Calculated values of density, density of states near the Fermi level and mean nearest-neighbour distance for crystals that contain copper

We calculated the density, density of states near the Fermi level and mean nearest-neighbour distance of 11 crystals that contain copper with PBEsol, using VASP, and collect the results in the table below.

```
crystal            density (g/cm³)  DOS within 0.2 eV of the Fermi level (states/eV per atom)  mean nearest-neighbour distance (Å)
Al5Ni4Cu (P-6m2)             5.801                                                        0.4                                 2.47
Ni3Cu3Sn2 (Pmm2)             9.620                                                        0.5                                 2.56
AlNi2Cu2 (R-3m)              7.860                                                        0.6                                 2.46
Cu3Te2 (P4mm)                7.862                                                        0.4                                 2.60
Al3NiCuRu (Amm2)             6.476                                                        0.5                                 2.46
PrAl3Cu (I4mm)               5.114                                                        1.8                                 2.53
CaZn4Cu (Cmmm)               6.196                                                        0.4                                 2.62
La2TiCuS6 (Fm-3m)            4.901                                                        0.3                                 2.49
Al3Cu (P-6m2)                4.054                                                        0.3                                 2.64
ScCu (Cmcm)                  5.271                                                        0.8                                 2.65
CuPt (CsCl type)            16.301                                                        1.0                                 2.58
```

The mean nearest-neighbour distance and the density vary largely independently of one another in the present data.